# The band gap and electron affinity of sheets that contain boron from calculation

Below are the band gap and electron affinity of 9 sheets that contain boron, all calculated with LDA using GPAW.

\begin{tabular}{lrrr}
\hline
crystal & form & band gap (eV) & electron affinity (eV) \\
\hline
AlB3N4 & single layer & 4.2 & 1.701 \\
BN & 2 layers & 4.3 & 1.816 \\
AlBN2 & single layer & 3.3 & 2.172 \\
Al3BN4 & single layer & 3.0 & 2.606 \\
B2PN & single layer & 1.6 & 3.422 \\
BSb & single layer & 0.3 & 4.392 \\
BP & single layer & 0.8 & 4.459 \\
B3P2N & 2 layers & 0.2 & 4.492 \\
BAs & 2 layers & 0.2 & 4.963 \\
\hline
\end{tabular}

The band gap and the electron affinity tend to move in opposite directions in this set. BN does not follow this: its band gap is larger than that of AlB3N4 (4.3 eV against 4.2 eV), yet its electron affinity is larger (1.816 eV against 1.701 eV). For the crystals that contain nitrogen, 6 in all, the mean electron affinity comes to 2.702 eV, against 4.605 eV for the remaining ones.